Calculated formation energy, mean nearest-neighbour distance and density of crystals of space group P3m1 that contain sulfur

In this example, 15 crystals of space group P3m1 that contain sulfur are compared. Their formation energy, mean nearest-neighbour distance and density were calculated with PET-OMat-S, using UPET 0.3.1. It should be kept in mind that the mean atomic mass follows from the formula and is not a result of the calculations.

| crystal | formation energy (eV/atom) | mean nearest-neighbour distance (Å) | mean atomic mass (u) | density (g/cm³) |
|---|---|---|---|---|
| Cd3HgTe3S | −0.40 | 2.7566 | 119.1 | 5.8 |
| Cd4Hg2Se5S | −0.47 | 2.6631 | 106.5 | 6.0 |
| CdHg3S4 | −0.25 | 2.5882 | 105.3 | 6.5 |
| Cd4Pb2Se3S3 | −0.53 | 2.6705 | 99.8 | 5.3 |
| Cs2Ta2Se3S3 | −1.09 | 2.6791 | 96.1 | 5.0 |
| MgHg2S3 | −0.55 | 2.5322 | 86.9 | 5.6 |
| Zn5Hg3S8 | −0.52 | 2.3952 | 74.1 | 5.4 |
| Mg2ZnTe2S | −0.76 | 2.6074 | 66.9 | 3.8 |
| Mg2Cu4Te3S3 | −0.47 | 2.3622 | 65.1 | 4.7 |
| Zn5CdSeS5 | −0.75 | 2.3818 | 56.5 | 4.3 |
| NaCu4Se2S2 | −0.33 | 2.3822 | 55.5 | 5.0 |
| Mg3TeSeS | −1.14 | 2.5693 | 51.9 | 3.1 |
| Ga2CS | −0.05 | 2.0885 | 45.9 | 4.6 |
| Mg5PbS6 | −1.22 | 2.4984 | 43.4 | 2.9 |
| Mg8SeS7 | −1.40 | 2.4725 | 31.1 | 2.2 |

When the crystals are compared in pairs, the one with the larger mean nearest-neighbour distance usually also has the higher mean atomic mass. Not all crystals follow the trend, as Mg5PbS6 and Mg2Cu4Te3S3 show. The mean nearest-neighbour distance is larger for Mg5PbS6 (2.4984 Å versus 2.3622 Å), but the mean atomic mass of Mg5PbS6, 43.4 u, is lower than that of Mg2Cu4Te3S3, 65.1 u. A further exception is found for Mg3TeSeS and Zn5Hg3S8. The larger mean nearest-neighbour distance is held by Mg3TeSeS (2.5693 Å against 2.3952 Å), yet its mean atomic mass is lower: 51.9 u compared with 74.1 u for Zn5Hg3S8.